## A table of maximum atomic spin moments for crystals of space group Pmmn that contain oxygen

The maximum atomic spin moments given below for 11 crystals of space group Pmmn that contain oxygen come from calculations with r2SCAN in VASP 6.6.1. We took structures that had already been relaxed with PBE+U. The mean atomic mass listed in the table is taken from the formula rather than from the calculations.

```
crystal     mean atomic mass (u)  max. spin moment of an atom (μB)
LiNb2VO8                    31.0                               0.0
BaSrNi4O8                   42.0                               0.9
BaV3O7                      36.6                               1.0
Na4VTlO4                    41.1                               1.8
CaV4CdO8                    34.6                               1.8
NaLi4VO4                    16.6                               1.8
SrVCr2O7                    32.2                               2.1
Li5CrO4                     15.1                               2.7
BaTi2Mn2O9                  34.8                               2.9
LiCrPd2O4                   42.0                               2.9
CaCrFeO4                    30.3                               4.1
```

- The maximum atomic spin moment is largest for CaCrFeO4 (4.1 μB) and smallest for LiNb2VO8 (0.0 μB).
- No consistent trend links the mean atomic mass to the maximum atomic spin moment in these data.
- The mean maximum atomic spin moment is 3.0 μB among the 4 crystals that contain chromium and 1.5 μB among those that do not.